Here are 7 crystals of three elements, each with its formation energy and band gap. None of these numbers is measured. They come from LDA calculations that I ran in CP2K 2026.2.

```
crystal   structure  formation energy (eV/atom)  band gap (eV)
Ni4SiGe3     P2_1/m                      −0.362            0.0
Ga2SbN         P3m1                      −0.180            0.0
InCuI4         C2/m                      −0.687            0.0
Pb5S4O       I4/mmm                      −0.629            0.0
YGaN2         P-4m2                      −1.125            0.4
YAlN2          P3m1                      −1.586            1.9
Si3Ge3N8         Cc                      −0.970            3.9
```

The formation energy and the band gap largely move against each other: the higher the one, the smaller the other, as a rule. Si3Ge3N8 and YGaN2 break the pattern. With −0.970 eV/atom, Si3Ge3N8 has the higher formation energy (against −1.125 eV/atom for YGaN2), while its band gap of 3.9 eV is larger than the 0.4 eV of YGaN2.

The formation energies range from −1.586 eV/atom for YAlN2 up to −0.180 eV/atom for Ga2SbN. The 4 crystals that contain nitrogen average −0.965 eV/atom in formation energy. The remaining ones average −0.559 eV/atom.